# Fermi velocity and volume per atom in a set of crystals that contain nickel

Using VASP 6.6.1 with r2SCAN, the Fermi velocity and volume per atom of 8 crystals that contain nickel were calculated, and they are listed in the following table. The mean atomic mass in the table is not a calculated result but follows directly from the formula.

```
crystal,structure,mean atomic mass (u),mean Fermi velocity (×10⁵ m/s),volume per atom (Å³)
Ni2Pd,P-3m1,74.60,3.0,12.3
NiMo2,P-3m1,83.53,3.8,14.2
NiMo,WC type,77.32,4.5,13.2
NiW3,Cu3Au type,152.55,5.6,14.4
Ni2SiGe,Pmm2,54.53,6.2,12.2
MgNi2Sn,Heusler,65.10,6.7,14.3
Be3Ni,Cu3Au type,21.43,8.7,8.4
LiGa2Ni,Heusler,51.27,10.4,12.5
```

Among these crystals, the Fermi velocity is highest for LiGa2Ni (10.4 ×10⁵ m/s) and lowest for Ni2Pd (3.0 ×10⁵ m/s). As a tendency, the Fermi velocity decreases as the mean atomic mass increases, so crystals with a higher mean atomic mass mostly show a lower Fermi velocity. The tendency does not hold for NiW3 and Ni2Pd. Although the mean atomic mass of NiW3 is higher (152.55 u against 74.60 u), its Fermi velocity is higher (5.6 ×10⁵ m/s against 3.0 ×10⁵ m/s).